**Crystals with the zinc-blende structure and their minimum direct gaps**

Below are 8 crystals with the zinc-blende structure. The columns give their minimum direct gaps. These values come from PBE+D3(BJ) calculations in GPAW 26.7.0. Before these calculations, the structures had been relaxed with PBE. The mean atomic mass is not a calculated result. It follows from the formula.

```
crystal,minimum direct gap (eV),mean atomic mass (u)
BAs,3.420,42.87
InP,0.442,72.90
CdS,1.019,72.23
BeS,5.659,20.54
ZnTe,1.086,96.49
SiC,4.528,20.05
GaN,1.652,41.87
AlSb,1.256,74.37
```

The minimum direct gap mostly falls as the mean atomic mass grows. A few crystals may break this pattern. An exception: ZnTe has a mean atomic mass of 96.49 u, above the 72.90 u of InP. Its minimum direct gap, 1.086 eV, is larger than the 0.442 eV of InP. AlSb and CdS likewise go against the tendency. The mean atomic mass of AlSb (74.37 u) is higher than that of CdS (72.23 u). Even so, the minimum direct gap of AlSb (1.256 eV) is larger than that of CdS (1.019 eV). BeS has the largest minimum direct gap in the table, at 5.659 eV. InP has the smallest, at 0.442 eV.